### Point defects in crystals that contain nitrogen and their distance to the site's neighbours and change in volume per atom

We calculated the distance to the site's neighbours and change in volume per atom of 13 point defects in crystals that contain nitrogen with SevenNet-l3i5+D3(BJ). The runs were done in SevenNet 0.13.0. The table shows the results.

| crystal | crystal structure | defect | mean distance to neighbours (Å) | change in volume (%) |
|---|---|---|---|---|
| Si3Ge3N8 | R3 | Se-doped, cell of 28 atoms | 2.30 | 7.282 |
| ScInN2 | P3m1 | Pb-doped, cell of 36 atoms | 2.26 | 4.561 |
| GaN | zinc blende | Se-doped, cell of 32 atoms | 2.33 | 4.553 |
| Ga4As2PN | I-4 | Si-doped, cell of 32 atoms | 2.34 | 4.399 |
| MgScGaSnN4 | Pm | Si-doped, cell of 32 atoms | 2.47 | 3.857 |
| Al2GaInN4 | Cm | S-doped, cell of 32 atoms | 2.26 | 3.691 |
| Sc3AlInN5 | R3m | Hg-doped, cell of 40 atoms | 2.33 | 2.718 |
| Si5GeN8 | Pm | S-doped, cell of 42 atoms | 2.12 | 2.322 |
| Sr2LiCoN2 | P4_2/mnm | Mg-doped, cell of 24 atoms | 2.02 | 1.014 |
| Zn2NCl | P3m1 | 11.1% C, +2% biaxial strain in the (0001) plane | 2.08 | 0.890 |
| AlN | wurtzite | Ge-doped, cell of 36 atoms | 1.91 | 0.747 |
| Ge5SnN8 | R-3m | C-doped, cell of 28 atoms | 2.00 | 0.391 |
| ScAlN2 | P3m1 | 11.1% Si | 1.80 | -0.438 |

The distance to the site's neighbours and the change in volume per atom tend to rise together. A larger distance to the site's neighbours mostly goes with a larger change in volume per atom. Compare Si-doped MgScGaSnN4 and Se-doped Si3Ge3N8. Si-doped MgScGaSnN4 has a larger distance to the site's neighbours, 2.47 Å against 2.30 Å. Yet its change in volume per atom is smaller, 3.857 % against 7.282 %.

The change in volume per atom is largest for Se-doped Si3Ge3N8 (7.282 %) and smallest for ScAlN2 with 11.1% Si (-0.438 %). Mean change in volume per atom of the 4 crystals that contain gallium: 4.125 %. Mean change in volume per atom of the others: 2.165 %.